Lattice parameter a, shear modulus and bulk modulus of crystals of space group Pmmm that contain platinum

For 14 crystals of space group Pmmm that contain platinum we calculated the lattice parameter a, shear modulus and bulk modulus with PET-OMat-S, using UPET 0.3.1. The results are collected in the table below. The mean atomic mass is not a calculated quantity but follows directly from the chemical formula.

| crystal | a (Å) | mean atomic mass (u) | shear modulus (GPa) | bulk modulus (GPa) |
|---|---|---|---|---|
| Al8Ni6CuPt | 2.9197 | 51.66 | 62.8 | 155.1 |
| Fe3Ni4Pt | 2.5892 | 74.67 | 81.6 | 173.9 |
| Mn2Ni5Pt | 3.6352 | 74.80 | 92.1 | 174.5 |
| Fe2Ni5Pt | 3.6206 | 75.03 | 92.6 | 172.8 |
| MnFe2Ni7Pt2 | 3.6384 | 80.64 | 93.2 | 171.9 |
| Fe11NiPt4 | 3.6958 | 90.83 | 50.7 | 137.7 |
| MnFeCo2Ni2Pt2 | 3.6354 | 92.02 | 92.7 | 154.7 |
| Co2NiPt | 2.6117 | 92.91 | 94.6 | 180.2 |
| Co2CuPt | 2.6304 | 94.12 | 81.7 | 184.4 |
| CoNiPtRu | 3.5669 | 103.44 | 102.7 | 208.9 |
| MnFeCo3Pt3 | 3.6769 | 109.10 | 113.0 | 102.7 |
| NiPtMo2 | 2.6878 | 111.42 | 101.6 | 238.2 |
| CrFePt2 | 2.6689 | 124.50 | 124.0 | 168.5 |
| CoNiPt2 | 2.6986 | 126.95 | 94.0 | 189.5 |

Crystals with a higher shear modulus generally have a higher mean atomic mass as well. MnFe2Ni7Pt2 and Co2CuPt depart from this pattern: with 93.2 GPa against 81.7 GPa, MnFe2Ni7Pt2 has the higher shear modulus, yet its mean atomic mass of 80.64 u is lower than the 94.12 u found for Co2CuPt. A similar shear modulus does not imply a similar mean atomic mass: Co2NiPt and CoNiPt2, at 94.6 GPa and 94.0 GPa, have mean atomic masses of 92.91 u and 126.95 u respectively.